The table below gives the distance to the site's neighbours and change in volume per atom of 9 point defects in crystals that contain titanium, as calculated with PBEsol in VASP.

```
crystal     crystal structure                      defect  mean distance to neighbours (Å)  change in volume (%)
Zr3Ti5Si8                  Pm                      20% Ag                           2.7201                 1.784
Ti2GaC               P6_3/mmc  Cd-doped, cell of 32 atoms                           2.9641                 1.275
TiAl3                  I4/mmm  Hf-doped, cell of 36 atoms                           2.8502                 1.035
Ti5Pd3Si8                  Pm  Au-doped, cell of 32 atoms                           2.6507                 0.945
Ti2CuS4                spinel                    6.25% As                           2.4513                 0.927
TiTa2C3                I4/mmm  Nb-doped, cell of 30 atoms                           2.2252                 0.605
Hf5TiN6                P4/mmm                      10% Zr                           2.2496                 0.360
TiSnS4                   Imma  Sb-doped, cell of 36 atoms                           2.5649                 0.280
TiTaAl2Ru2               Pmm2                      25% Co                           2.5666                -1.802
```

Crystals with a larger change in volume per atom tend, on the whole, to have a larger distance to the site's neighbours as well. The tendency does not hold for Nb-doped TiTa2C3 and TiTaAl2Ru2 with 25% Co. With a change in volume per atom of 0.605 %, Nb-doped TiTa2C3 lies above TiTaAl2Ru2 with 25% Co at -1.802 %, yet the distance to the site's neighbours of Nb-doped TiTa2C3 is smaller, with 2.2252 Å against 2.5666 Å. At the upper end of the range in distance to the site's neighbours stands Cd-doped Ti2GaC, with 2.9641 Å. At the lower end stands Nb-doped TiTa2C3, with 2.2252 Å.